# Crystals that contain calcium: calculated band gaps

The following table summarizes calculated band gaps for 11 crystals that contain calcium. The calculations employed r2SCAN as implemented in Quantum ESPRESSO. Prior to these calculations, all structures had been relaxed using PBEsol. The mean atomic mass listed in the table is derived from the composition rather than from the calculations.

```json
[
  {"crystal": "SrCa", "structure": "Pmmn", "mean atomic mass (u)": 63.85, "band gap (eV)": 0.000},
  {"crystal": "CaH2", "structure": "fluorite", "mean atomic mass (u)": 14.03, "band gap (eV)": 0.503},
  {"crystal": "CaH2", "structure": "P6_3/mmc", "mean atomic mass (u)": 14.03, "band gap (eV)": 1.173},
  {"crystal": "CaCd2P2", "structure": "P-3m1", "mean atomic mass (u)": 65.37, "band gap (eV)": 1.288},
  {"crystal": "Ca2HN", "structure": "P-3m1", "mean atomic mass (u)": 23.79, "band gap (eV)": 1.963},
  {"crystal": "SrCaTi2O6", "structure": "P4mm", "mean atomic mass (u)": 31.94, "band gap (eV)": 2.409},
  {"crystal": "SrCaMg2O8", "structure": "P-1", "mean atomic mass (u)": 25.36, "band gap (eV)": 3.541},
  {"crystal": "BaCaHf2O6", "structure": "Pm", "mean atomic mass (u)": 63.04, "band gap (eV)": 3.840},
  {"crystal": "CsCaI2Br", "structure": "Pmmm", "mean atomic mass (u)": 101.34, "band gap (eV)": 4.328},
  {"crystal": "CaCO3", "structure": "R-3c", "mean atomic mass (u)": 20.02, "band gap (eV)": 5.763},
  {"crystal": "SrCa2F6", "structure": "I4/mmm", "mean atomic mass (u)": 31.31, "band gap (eV)": 7.757}
]
```

The band gap ranges from 0.000 eV for SrCa to 7.757 eV for SrCa2F6. Within this table, no clear relation between the band gap and the mean atomic mass is apparent. Crystals that contain hydrogen, 3 in number, show a mean band gap of 1.213 eV, whereas the others show a mean of 3.616 eV. Calculations of this kind do not establish whether all of these crystals can be synthesised, and some of them exist only as hypothetical structures.